The table below lists the band gap and density of 18 crystals that contain nitrogen, all calculated with LAK in VASP 6.6.1.

```json
[
  {"crystal": "YAlN2", "structure": "P4/mmm", "band gap (eV)": 0.92, "density (g/cm³)": 4.9},
  {"crystal": "GaN", "structure": "R-3m", "band gap (eV)": 1.54, "density (g/cm³)": 5.6},
  {"crystal": "GaAs3N4", "structure": "P-4m2", "band gap (eV)": 0.00, "density (g/cm³)": 5.0},
  {"crystal": "GaAlN2", "structure": "Pmn2_1", "band gap (eV)": 3.70, "density (g/cm³)": 4.7},
  {"crystal": "VN", "structure": "WC type", "band gap (eV)": 0.00, "density (g/cm³)": 6.2},
  {"crystal": "ScIn3N4", "structure": "Pm-3m", "band gap (eV)": 0.79, "density (g/cm³)": 7.3},
  {"crystal": "ScInN2", "structure": "P-4m2", "band gap (eV)": 1.79, "density (g/cm³)": 5.0},
  {"crystal": "InAlN2", "structure": "P-6m2", "band gap (eV)": 1.41, "density (g/cm³)": 5.5},
  {"crystal": "TiGeN2O", "structure": "Cc", "band gap (eV)": 2.99, "density (g/cm³)": 3.4},
  {"crystal": "ZnSnN2", "structure": "Pmc2_1", "band gap (eV)": 0.73, "density (g/cm³)": 6.3},
  {"crystal": "Al2GaInN4", "structure": "Cm", "band gap (eV)": 2.42, "density (g/cm³)": 5.0},
  {"crystal": "HfNbCr2N2", "structure": "P4mm", "band gap (eV)": 0.00, "density (g/cm³)": 9.4},
  {"crystal": "LaN", "structure": "rock salt", "band gap (eV)": 0.52, "density (g/cm³)": 6.6},
  {"crystal": "ScGa2N3", "structure": "Immm", "band gap (eV)": 2.32, "density (g/cm³)": 6.0},
  {"crystal": "TiTaVN3", "structure": "Imm2", "band gap (eV)": 0.00, "density (g/cm³)": 8.9},
  {"crystal": "AlIn3N4", "structure": "P-43m", "band gap (eV)": 1.03, "density (g/cm³)": 6.1},
  {"crystal": "AlN", "structure": "rock salt", "band gap (eV)": 5.80, "density (g/cm³)": 4.1},
  {"crystal": "HfTa2N3", "structure": "P-6m2", "band gap (eV)": 0.00, "density (g/cm³)": 14.1}
]
```

The density is highest for HfTa2N3 (14.1 g/cm³) and lowest for TiGeN2O (3.4 g/cm³). On the whole, crystals with a higher density tend to have a smaller band gap, although the trend is not without exceptions. ScIn3N4 and GaAs3N4 go against this tendency: with a density of 7.3 g/cm³, ScIn3N4 exceeds GaAs3N4 (5.0 g/cm³) in this respect, yet its band gap, 0.79 eV, is larger than that of GaAs3N4, 0.00 eV.